For 17 crystals of space group Imma, density, volume per atom and formation energy were computed using PBE in CP2K, and the results are collected below. No calculation lies behind the mean atomic mass. It is fixed by the composition in the formula.

```
crystal    mean atomic mass (u)  density (g/cm³)  volume per atom (Å³)  formation energy (eV/atom)
VO2                       27.65              2.8                  16.1                     -2.3664
Si5Sn2                    53.98              3.8                  23.8                      0.1264
RbTeSeO6                  43.11              4.7                  15.3                     -0.7194
ZrTiSe4                   75.83              5.1                  24.7                     -1.2498
BaZrSi2O7                 36.07              5.4                  11.1                     -2.6017
LaYZr2O7                  47.48              5.6                  14.0                     -3.4756
BaZrGe2O7                 44.16              5.9                  12.3                     -2.1601
BaZrSn2O7                 52.54              6.2                  14.1                     -2.1579
TiVMn                     51.25              6.2                  13.7                     -0.2190
TiVMo                     64.92              6.7                  16.1                      0.2525
ScFePd                    69.07              7.1                  16.2                     -0.4581
NbVMn                     66.26              7.7                  14.2                     -0.1598
YMgIr                    101.81              8.3                  20.3                     -0.4491
SrCuPt                   115.42              9.7                  19.7                     -0.4865
SrNiPt                   113.80             10.0                  18.8                     -0.4382
TiTaMo                   108.26             10.6                  17.0                     -0.0459
TaW                      182.39             17.9                  17.0                     -0.0982
```

Between BaZrSi2O7 (11.1 Å³) and ZrTiSe4 (24.7 Å³) lies the whole spread of volume per atom in this table. Crystals with a larger volume per atom mostly have a higher mean atomic mass as well, though not in every case. Compare VO2 with TiVMn. The volume per atom of VO2 is 16.1 Å³, that of TiVMn 13.7 Å³, and yet the mean atomic mass of VO2 (27.65 u) is lower than that of TiVMn (51.25 u). The 3 crystals that contain barium have a mean volume per atom of 12.5 Å³. The others average 17.6 Å³. Down one group of the periodic table the volume per atom goes up step by step: BaZrSi2O7 11.1 Å³, BaZrGe2O7 12.3 Å³, BaZrSn2O7 14.1 Å³.